For 15 crystals that contain cadmium I have computed the volume per atom and density with PBE, using the unnamed plane-wave code. The results are collected in the table below. The column of mean atomic masses stands apart from the others: its values follow from the composition alone.

| crystal | volume per atom (Å³) | mean atomic mass (u) | density (g/cm³) |
|---|---|---|---|
| NaCd (rock salt) | 32.0 | 67.70 | 3.52 |
| Cd3N2 (P6/mmm) | 29.1 | 73.05 | 4.17 |
| Cd2Se3 (P4/mmm) | 34.4 | 92.35 | 4.46 |
| CdTe (Pnma) | 41.7 | 120.00 | 4.78 |
| ZnCd3Te2 (P6/mmm) | 34.4 | 109.63 | 5.30 |
| BeCd2Te3 (Cc) | 31.0 | 102.77 | 5.51 |
| Cd3Hg2S5 (I-4m2) | 26.4 | 89.87 | 5.64 |
| CdS (I4/mmm) | 20.9 | 72.23 | 5.75 |
| Cd3Te2 (P-3m1) | 33.0 | 118.49 | 5.97 |
| Ga2Cd (antifluorite) | 23.0 | 83.95 | 6.05 |
| MgCd3Se4 (I4/mmm) | 23.0 | 84.68 | 6.10 |
| CdH (rock salt) | 14.0 | 56.71 | 6.71 |
| CdSe (P6/mmm) | 23.2 | 95.69 | 6.84 |
| CdHg3Se4 (P-4m2) | 30.4 | 128.76 | 7.02 |
| Cd3TeO2 (Pn-3m) | 19.2 | 82.80 | 7.17 |

The density ranges from 3.52 g/cm³ for NaCd to 7.17 g/cm³ for Cd3TeO2. I find that volume per atom and density tend to move in opposite directions: where the volume per atom is larger, the density is usually lower. A counterexample: CdHg3Se4 (volume per atom 30.4 Å³, density 7.02 g/cm³) and CdS (volume per atom 20.9 Å³, density 5.75 g/cm³). The volume per atom of CdHg3Se4 is larger, yet its density is higher. I attribute the greater density of CdHg3Se4 to its heavier atoms alone: on average they weigh 128.76 u, against 72.23 u in CdS. This more than compensates for the larger volume each atom occupies in CdHg3Se4. I find BeCd2Te3 and CdHg3Se4 almost equal in volume per atom (31.0 Å³ and 30.4 Å³), yet far apart in density (5.51 g/cm³ and 7.02 g/cm³).